Table of longitudinal speed of sound, Debye temperature, Young's modulus and Poisson's ratio for 9 crystals that contain tin. The calculations were done in VASP with PBEsol.

```
crystal	structure	longitudinal speed of sound (km/s)	elastic Debye temperature (K)	Young's modulus (GPa)	Poisson's ratio
HfNiSn	half-Heusler	4.84	351.1	211	0.2484
CaMgSn2O6	R3	6.45	501.9	169	0.2936
Cd4SiSnO8	F-43m	5.49	346.4	108	0.3800
Sr6SnPbO2	Fm-3m	4.24	290.4	91	0.1819
Cd2SnSe2S	I4mm	3.93	235.5	69	0.3243
CdSnAs2	I-42d	3.92	225.1	62	0.3106
PtSnTe4	P2/m	3.24	176.9	57	0.3402
CaCu2SnSe4	I-42m	3.69	158.8	27	0.4191
CsSnICl2	P4/mmm	3.01	154.2	25	0.3185
```

Of all crystals in the table, CaMgSn2O6 has the highest longitudinal speed of sound (6.45 km/s) and CsSnICl2 the lowest longitudinal speed of sound (3.01 km/s). There is a general tendency for a higher longitudinal speed of sound to come with a higher Debye temperature. Not every pair follows it. For Cd4SiSnO8 the longitudinal speed of sound is 5.49 km/s and for HfNiSn it is 4.84 km/s, but the Debye temperature of Cd4SiSnO8 (346.4 K) is lower than that of HfNiSn (351.1 K). If we group the 3 crystals that contain oxygen on their own, their longitudinal speed of sound averages 5.39 km/s. The others average 3.77 km/s.